Summary of density of states near the Fermi level and surface energy for films that contain palladium

For 13 films that contain palladium we calculated the density of states near the Fermi level and surface energy with PBEsol, running Quantum ESPRESSO 7.5, and the results are summarised below.

```json
[
  {"crystal": "AlPd(110)", "crystal structure": "CsCl type", "film": "8.6 Å", "DOS within 0.2 eV of the Fermi level (states/eV per atom)": 0.40, "surface energy (J/m²)": 1.392},
  {"crystal": "CaPd2As2(100)", "crystal structure": "I4/mmm", "film": "4.3 Å", "DOS within 0.2 eV of the Fermi level (states/eV per atom)": 0.43, "surface energy (J/m²)": 0.844},
  {"crystal": "AuPdSn8(010)", "crystal structure": "C222", "film": "11.6 Å", "DOS within 0.2 eV of the Fermi level (states/eV per atom)": 0.45, "surface energy (J/m²)": 0.449},
  {"crystal": "SrPd2Ge2(100)", "crystal structure": "I4/mmm", "film": "6.6 Å", "DOS within 0.2 eV of the Fermi level (states/eV per atom)": 0.46, "surface energy (J/m²)": 1.035},
  {"crystal": "PdSe2(010)", "crystal structure": "Pa-3", "film": "12.5 Å", "DOS within 0.2 eV of the Fermi level (states/eV per atom)": 0.46, "surface energy (J/m²)": 0.359},
  {"crystal": "NiPdSi2(010)", "crystal structure": "Pmc2_1", "film": "11.7 Å", "DOS within 0.2 eV of the Fermi level (states/eV per atom)": 0.47, "surface energy (J/m²)": 2.023},
  {"crystal": "PdPtGe2(010)", "crystal structure": "Pmc2_1", "film": "6.2 Å", "DOS within 0.2 eV of the Fermi level (states/eV per atom)": 0.49, "surface energy (J/m²)": 1.818},
  {"crystal": "PdSi(010)", "crystal structure": "Pnma", "film": "3.5 Å", "DOS within 0.2 eV of the Fermi level (states/eV per atom)": 0.49, "surface energy (J/m²)": 1.576},
  {"crystal": "PdPtW(100)", "crystal structure": "Imm2", "film": "5.5 Å", "DOS within 0.2 eV of the Fermi level (states/eV per atom)": 0.53, "surface energy (J/m²)": 2.536},
  {"crystal": "Fe2CoPd(001)", "crystal structure": "Cmcm", "film": "8.1 Å", "DOS within 0.2 eV of the Fermi level (states/eV per atom)": 0.85, "surface energy (J/m²)": 2.169},
  {"crystal": "YNbPd(110)", "crystal structure": "I4mm", "film": "11.4 Å", "DOS within 0.2 eV of the Fermi level (states/eV per atom)": 1.05, "surface energy (J/m²)": 1.411},
  {"crystal": "AuPd(11-20)", "crystal structure": "R-3m", "film": "4.2 Å", "DOS within 0.2 eV of the Fermi level (states/eV per atom)": 1.13, "surface energy (J/m²)": 1.700},
  {"crystal": "Fe2PdRu(110)", "crystal structure": "P4/mmm", "film": "4.2 Å", "DOS within 0.2 eV of the Fermi level (states/eV per atom)": 1.47, "surface energy (J/m²)": 2.157}
]
```

Crystals with a higher density of states near the Fermi level tend to have a higher surface energy as well. Compare YNbPd(110) and NiPdSi2(010): 1.05 states/eV per atom against 0.47 states/eV per atom for the density of states near the Fermi level, but 1.411 J/m² against 2.023 J/m² for the surface energy, so the surface energy of YNbPd(110) is lower despite its higher density of states near the Fermi level. At the top end, PdPtW(100) reaches a surface energy of 2.536 J/m², and at the bottom end PdSe2(010) has 0.359 J/m².